# The transverse speed of sound, mean nearest-neighbour distance and density of crystals that contain selenium

For 10 crystals that contain selenium, the table gives the transverse speed of sound, mean nearest-neighbour distance and density as GFN1-xTB calculations in tblite 0.8.0 yield them.

```
crystal,structure,transverse speed of sound (km/s),mean nearest-neighbour distance (Å),density (g/cm³)
BeSe,wurtzite,4.02,2.23,4.287
BeSe,zinc blende,4.02,2.23,4.294
BeSe,rock salt,4.21,2.47,4.870
Nb2Mo2SeS5,Pm,2.77,2.50,5.883
ZrSe2,Pa-3,2.49,2.68,5.900
ZrSe2,P2_1/c,2.10,2.66,5.923
Nb2Mo2Se3S3,Pm,2.47,2.52,6.512
Mo6SbSe8,R-3,2.05,2.64,6.984
Nb4Se3,R-3m,1.62,2.65,7.740
WSe2,Pa-3,2.42,2.54,9.816
```

- A higher transverse speed of sound usually goes with a lower density, although the trend is not strict.
- Compare WSe2 with Mo6SbSe8: the transverse speed of sound of WSe2, 2.42 km/s, exceeds that of Mo6SbSe8, 2.05 km/s, yet the density of WSe2, 9.816 g/cm³, is higher than the 6.984 g/cm³ of Mo6SbSe8.
- At the top of the range in transverse speed of sound stands BeSe (rock salt) with 4.21 km/s. At the bottom stands Nb4Se3 with 1.62 km/s.